This table collects calculated band gaps for 11 crystals that contain calcium, obtained with AM05 in VASP 6.6.1. The crystal structures had been relaxed with PBE before these calculations. The mean atomic mass is taken from the formula, so it is not an output of the calculations. Some of the crystals considered here exist only on paper, and the calculations do not show whether all of them can be made.

| crystal | mean atomic mass (u) | band gap (eV) |
|---|---|---|
| CaH2 (Pnma) | 14 | 2.827 |
| CaIrSO2 (P4/mmm) | 59 | 0.000 |
| BaCaTi2O6 (Imm2) | 37 | 2.415 |
| BaCaNbFeO6 (F-43m) | 42 | 0.000 |
| CaTi2O5 (Pmmn) | 27 | 3.004 |
| SrCaZrTiO6 (I-4) | 36 | 2.720 |
| CaAgP (P-62m) | 60 | 0.000 |
| SrCaZrTiO6 (P4/n) | 36 | 2.700 |
| SrCaGe (Pnma) | 67 | 0.412 |
| CaRhSO2 (P4/mmm) | 41 | 0.000 |
| SrCaZrTiO6 (P4_2/m) | 36 | 2.678 |

On average, the band gap is 2.703 eV for the 5 crystals that contain titanium and 0.540 eV for the rest. As a tendency, the mean atomic mass decreases as the band gap increases, so crystals with a larger band gap mostly show a lower mean atomic mass. SrCaGe goes against this tendency: its band gap is larger than that of BaCaNbFeO6 (0.412 eV against 0.000 eV), yet its mean atomic mass is higher (67 u against 42 u).